# Table of estimated Vickers hardness, Poisson's ratio and elastic constant C11 for crystals that contain germanium

Calculations with PET-MAD-S 1.6 in UPET provide the estimated Vickers hardness, Poisson's ratio and elastic constant C11 of 6 crystals that contain germanium, which are given in the table below.

```
crystal    structure  estimated Vickers hardness (GPa)  Poisson's ratio  C11 (GPa)
SiGe           I-4m2                               7.2             0.24     147.04
Si2GeSnC2      I-4m2                              12.7             0.23     224.54
Ge9C             R3m                               6.9             0.24     134.38
Ge5SnN8         R-3m                              23.3             0.21     452.92
Si2Ge3Sn        P3m1                               5.6             0.27     119.02
SiGeSn2         P3m1                               4.3             0.28      96.67
```

Of the crystals listed, Ge5SnN8 has the highest elastic constant C11, 452.92 GPa, and SiGeSn2 the lowest, 96.67 GPa. If the crystals are ranked by elastic constant C11, the ranking by estimated Vickers hardness is reproduced exactly.